## Comparing lattice parameter a and band gap among crystals of space group R-3m that contain selenium

Here we look at 6 crystals of space group R-3m that contain selenium. Their lattice parameter a and band gap, as listed below, are results of calculations with MS2, performed in GPAW. We should point out that the mean atomic mass is simply obtained from the formula and was not calculated.

```
crystal  mean atomic mass (u)  a (Å)  band gap (eV)
Pb2TeSe                 155.2  4.440          0.480
Pb2SeS                  131.4  4.265          0.346
RbLaSe2                  95.6  4.450          2.544
Ge2TeSe                  88.0  4.053          0.186
KLaSe2                   84.0  4.419          2.534
NaLaSe2                  80.0  4.351          2.375
```

When we compare band gap and lattice parameter a, we find that the two tend to rise together: a larger band gap mostly goes with a larger lattice parameter a. The tendency does not hold for every pair. Compare KLaSe2 and Pb2TeSe: KLaSe2 has the larger band gap (2.534 eV against 0.480 eV), while its lattice parameter a is smaller (4.419 Å against 4.440 Å).

The 3 crystals that contain lanthanum have a mean lattice parameter a of 4.407 Å, while the others have a mean of 4.253 Å. In the series NaLaSe2 4.351 Å, KLaSe2 4.419 Å, RbLaSe2 4.450 Å, a single element is replaced by the next one down its group, and each replacement raises the lattice parameter a.